Defect formation energy and maximum atomic spin moment of tin vacancies

Table below has 11 tin vacancies. Columns: defect formation energy and maximum atomic spin moment. All values calculated with r2SCAN in GPAW.

| crystal | crystal structure | defect | defect formation energy (eV) | max. spin moment of an atom (μB) |
|---|---|---|---|---|
| Cd2SnO4 | spinel | Sn vacancy, cell of 27 atoms | 10.2 | 0.5 |
| Si3Sn | Pmn2_1 | Sn vacancy, cell of 31 atoms | 3.3 | 0.2 |
| GeSn3O8 | Immm | Sn vacancy (site 2 of 2), cell of 23 atoms | 12.3 | 0.5 |
| SiGe2Sn3N8 | Imm2 | Sn vacancy (4-fold site), cell of 27 atoms | 7.9 | 0.2 |
| Zn2SnO4 | spinel | Sn vacancy, cell of 27 atoms | 9.4 | 0.5 |
| SnSiO4 | Pc | Sn vacancy, cell of 23 atoms | 10.1 | 0.4 |
| ZnSnO3 | R32 | Sn vacancy, cell of 39 atoms | 10.7 | 0.3 |
| SnC | zinc blende | Sn vacancy, cell of 31 atoms | 7.3 | 0.3 |
| HfSn3O8 | Cmmm | Sn vacancy (site 2 of 2), cell of 23 atoms | 12.7 | 0.5 |
| Zn2Sn3O8 | P6_3mc | Sn vacancy, cell of 25 atoms | 10.6 | 0.5 |
| Si7Sn | P-43m | Sn vacancy, cell of 31 atoms | 3.5 | 0.1 |

The Sn vacancy in HfSn3O8 has the highest defect formation energy in the table, 12.7 eV. The Sn vacancy in Si3Sn has the lowest, 3.3 eV. Maximum atomic spin moment and defect formation energy tend to rise together here. There are exceptions. The Sn vacancy in Zn2SnO4 is an exception with respect to the Sn vacancy in ZnSnO3. Its maximum atomic spin moment is larger (0.5 μB against 0.3 μB), but its defect formation energy is lower (9.4 eV against 10.7 eV).

The defect energies use the pure elements as the source and sink of atoms. All defects are neutral.